**Table of minimum direct gaps for crystals that contain selenium**

This table gives 7 crystals that contain selenium with their minimum direct gaps, calculated in GPAW 26.7.0 with HSE06@PBE. Structures were relaxed beforehand with PBE+D3(BJ). The mean atomic mass column comes from the formula, not from the calculations.

```
crystal     structure  minimum direct gap (eV)  mean atomic mass (u)
Ga6TeSe3S2         Cm                      1.6                  70.6
NbSeSBr2          P-1                      2.2                  72.7
Ga4TeSe2S        P2/m                      1.5                  74.6
SnSeS          P6_3mc                      1.6                  76.6
GeSn2Se4S2         Cm                      1.0                  76.7
GeSbSe           Pnna                      1.3                  91.1
Mo2TeSe3       Pmc2_1                      1.3                  92.7
```

Of all entries, NbSeSBr2 has the largest minimum direct gap, 2.2 eV, and GeSn2Se4S2 the smallest minimum direct gap, 1.0 eV. Minimum direct gap tends to be smaller where mean atomic mass is higher. Mo2TeSe3 and GeSn2Se4S2 go against this: Mo2TeSe3 has the higher mean atomic mass (92.7 u against 76.7 u) but the larger minimum direct gap (1.3 eV against 1.0 eV). SnSeS and GeSn2Se4S2 have nearly equal mean atomic mass (76.6 u, 76.7 u) but clearly different minimum direct gap (1.6 eV, 1.0 eV).